Computed values for crystals that contain nitrogen: band gap and effective electron mass

For 6 crystals that contain nitrogen, the band gap and effective electron mass were calculated with RPBE using SIESTA, and the results are collected in the following table. Structural relaxation was done separately, with PBEsol, before the properties were calculated. While the other quantities were calculated, the mean atomic mass is obtained simply from the formula.

| crystal | band gap (eV) | mean atomic mass (u) | electron mass (mₑ) |
|---|---|---|---|
| Sn3N4 (I-43d) | 0.511 | 58.9 | 0.13 |
| AlGaIn4N6 (P3m1) | 0.356 | 53.3 | 0.07 |
| AlGa2In2N5 (R3m) | 0.706 | 46.6 | 0.11 |
| Y3Sc2InN6 (Cm) | 0.696 | 46.3 | 0.34 |
| Zr3Si2GeN8 (Pm) | 1.746 | 36.8 | 0.46 |
| Sc3Al2GaN6 (C2/m) | 0.808 | 28.5 | 0.25 |

Among the crystals in the table, Zr3Si2GeN8 has the largest band gap, at 1.746 eV, and AlGaIn4N6 the smallest, at 0.356 eV. A higher mean atomic mass usually goes together with a smaller band gap in this table.

A case that does not fit is that of Sn3N4 and AlGaIn4N6. The mean atomic mass is 58.9 u for Sn3N4 and 53.3 u for AlGaIn4N6, and the band gap is 0.511 eV and 0.356 eV, so the crystal with the higher mean atomic mass here has the larger band gap. Averaged over the 3 crystals that contain indium, the band gap is 0.586 eV. For the remaining crystals the mean is 1.022 eV.